Point defects in crystals that contain fluorine: maximum shift of a host atom and maximum gap near the Fermi level

Listed: maximum shift of a host atom and maximum gap near the Fermi level of 20 point defects in crystals that contain fluorine, computed with PBEsol in VASP.

\begin{tabular}{lrrrr}
\hline
crystal & crystal structure & defect & max. shift of a host atom (Å) & max. gap near the Fermi level (eV) \\
\hline
KMgF3 & cubic perovskite & Li interstitial, cell of 41 atoms & 0.37 & 7.0 \\
YTeF & R-3m & Y vacancy (next to 6 Te), cell of 23 atoms & 0.14 & 0.3 \\
RhF3 & R-3c & O interstitial, cell of 33 atoms & 1.11 & 0.8 \\
CdSnF6 & R-3 & Cd-on-Sn antisite, +1.2\% biaxial strain in the (0001) plane, cell of 32 atoms & 0.11 & 3.2 \\
K2NiF4 & I4/mmm & Ni vacancy, cell of 27 atoms & 0.36 & 2.6 \\
BaF2 & fluorite & F vacancy, cell of 23 atoms & 0.02 & 5.2 \\
CaCdF4 & R-3m & F vacancy (next to 3 Ca and 1 Cd), cell of 23 atoms & 0.26 & 3.8 \\
Li2MnF6 & P4\_2/mnm & F vacancy (site 2 of 2), cell of 35 atoms & 0.30 & 0.8 \\
Mg3CdF8 & Pmmm & F vacancy (site 2 of 4), cell of 35 atoms & 0.44 & 4.1 \\
CaHfO2F2 & R3m & Hf interstitial, cell of 25 atoms & 0.17 & 3.5 \\
NaBiF6 & Fm-3m & Na vacancy, cell of 31 atoms & 0.01 & 2.9 \\
SrF2 & fluorite & H interstitial, cell of 25 atoms & 0.02 & 3.0 \\
CsBe2BO3F2 & R32 & Be interstitial, cell of 37 atoms & 1.20 & 3.0 \\
Mg3FeF8 & Cmmm & F vacancy (site 2 of 3), cell of 23 atoms & 0.28 & 1.5 \\
Mg3ZnF8 & Cmmm & F vacancy (site 3 of 3), cell of 23 atoms & 0.03 & 4.0 \\
MgF2 & P4\_2/mnm & Mg vacancy, −2.4\% biaxial strain in the (001) plane, cell of 23 atoms & 0.19 & 7.2 \\
K2SiF6 & Fm-3m & H interstitial, cell of 37 atoms & 0.01 & 3.8 \\
LaAgF4 & R-3m & La vacancy, cell of 23 atoms & 1.03 & 3.0 \\
Sr3CaHF7 & Amm2 & Ca interstitial, cell of 25 atoms & 0.31 & 4.1 \\
MgCdF4 & P4/mmm & Cd-on-Mg antisite, cell of 24 atoms & 0.11 & 3.5 \\
\hline
\end{tabular}

The largest maximum gap near the Fermi level is found for the Mg vacancy in MgF2 (7.2 eV), the smallest for the Y vacancy in YTeF (0.3 eV). No consistent trend links the maximum shift of a host atom to the maximum gap near the Fermi level across these crystals.